## Crystals of space group R3: minimum direct gaps

This table brings together 16 crystals of space group R3 and reports their minimum direct gaps, which we compute with HSE06 in VASP. We take the geometries from an earlier relaxation with PBE. The mean atomic mass in the table follows from the formula and not from the calculations.

```
crystal	minimum direct gap (eV)	mean atomic mass (u)
In6SbAs4P	0.3	95.11
Ag6WSiO8	2.1	61.70
Sc2AlGaSe6	2.2	66.04
Ag6MoSiO8	2.2	56.20
AlFe2BiO6	2.7	44.36
TiAg2WO6	3.0	54.34
Y2Sc3GaN6	3.2	38.87
Hf3Si3N8	3.9	52.27
HfZnCdGeO6	4.0	52.49
Si3Ge3N8	4.4	29.59
LaAl2GaO6	5.5	35.86
Lu3GaO6	5.7	69.06
ScAl2GaO6	6.0	26.46
Y3ScO6	6.3	40.77
LuSc2AlO6	6.4	38.79
Al3GaO6	6.5	24.67
```

On the whole, the minimum direct gap falls as the mean atomic mass rises: where the mean atomic mass is higher, the minimum direct gap is mostly smaller. Compare Lu3GaO6 with AlFe2BiO6: the mean atomic mass of Lu3GaO6, 69.06 u, exceeds that of AlFe2BiO6, 44.36 u, yet the minimum direct gap of Lu3GaO6, 5.7 eV, is larger than the 2.7 eV of AlFe2BiO6. Of all entries, Al3GaO6 shows the largest minimum direct gap (6.5 eV), while In6SbAs4P shows the smallest (0.3 eV). Averaged over the 3 crystals that contain silver, the minimum direct gap comes to 2.4 eV, compared with 4.4 eV for the rest. With almost equal mean atomic mass (38.87 u for Y2Sc3GaN6, 38.79 u for LuSc2AlO6), the two crystals still reach quite different values of minimum direct gap, 3.2 eV and 6.4 eV.